**Maximum shift of a host atom, outward shift of the neighbours and maximum gap near the Fermi level of point defects in crystals that contain zinc**

For 14 point defects in crystals that contain zinc, the table reports maximum shift of a host atom, outward shift of the neighbours and maximum gap near the Fermi level as obtained from calculations with r2SCAN. These calculations were carried out in the unnamed plane-wave code.

```
crystal      crystal structure                                               defect  max. shift of a host atom (Å)  mean outward shift of neighbours (Å)  max. gap near the Fermi level (eV)
ZnAlInO4                   R3m                         Zn vacancy, cell of 48 atoms                          0.140                                  0.12                               2.424
ZnH2O2                       –                   H vacancy, sheet, cell of 34 atoms                          0.114                                  0.10                               2.712
ZnGeO3                     R-3                  Zn-on-Ge antisite, cell of 40 atoms                          0.134                                  0.09                               2.731
Zn2SnO4                 spinel                          O vacancy, cell of 27 atoms                          0.219                                  0.05                               1.059
Ca3Zn2Cu2P4              P-3m1  Ca vacancy (next to 6 Cu and 6 P), cell of 32 atoms                          0.052                                 −0.01                               0.440
ZnCd2Hg2S5                  Cm    Cd-on-Hg antisite (site 1 of 2), cell of 50 atoms                          0.026                                 −0.02                               0.929
ZnF2                      Pbcn                          F vacancy, cell of 23 atoms                          0.224                                 −0.08                               2.788
MgZnO2                    P3m1  O vacancy (next to 1 Mg and 3 Zn), cell of 31 atoms                          0.151                                 −0.10                               2.043
InGaZnO4                   R3m  O vacancy (next to 1 Ga and 3 Zn), cell of 27 atoms                          0.206                                 −0.11                               1.066
ZnRh2O4                 spinel                          O vacancy, cell of 55 atoms                          0.223                                 −0.13                               1.137
ZnSe                       R3m           Se vacancy (site 4 of 4), cell of 31 atoms                          0.841                                 −0.13                               1.921
MgZn4O5                    R3m            O vacancy (site 4 of 5), cell of 29 atoms                          0.273                                 −0.20                               1.739
Zn2Cd3Te3S2                R3m    S-on-Te antisite (next to 4 Cd), cell of 30 atoms                          0.485                                 −0.24                               0.620
MgZn6Te2Se5                R3m           Se vacancy (site 5 of 5), cell of 41 atoms                          0.733                                 −0.26                               0.668
```

Across the table, the outward shift of the neighbours is largest for the Zn vacancy in ZnAlInO4 and smallest for the Se vacancy in MgZn6Te2Se5. The two values are 0.12 Å and −0.26 Å. Where the outward shift of the neighbours is larger, the maximum shift of a host atom is usually smaller. One exception concerns the Zn vacancy in ZnAlInO4 and the Cd-on-Hg antisite in ZnCd2Hg2S5. Of the two, the Zn vacancy in ZnAlInO4 has the larger outward shift of the neighbours, at 0.12 Å compared with −0.02 Å. Its maximum shift of a host atom of 0.140 Å is nevertheless larger than the 0.026 Å found for the Cd-on-Hg antisite in ZnCd2Hg2S5. Averaged over the 3 crystals that contain magnesium, the outward shift of the neighbours is −0.19 Å. For the rest of the table the mean is −0.03 Å.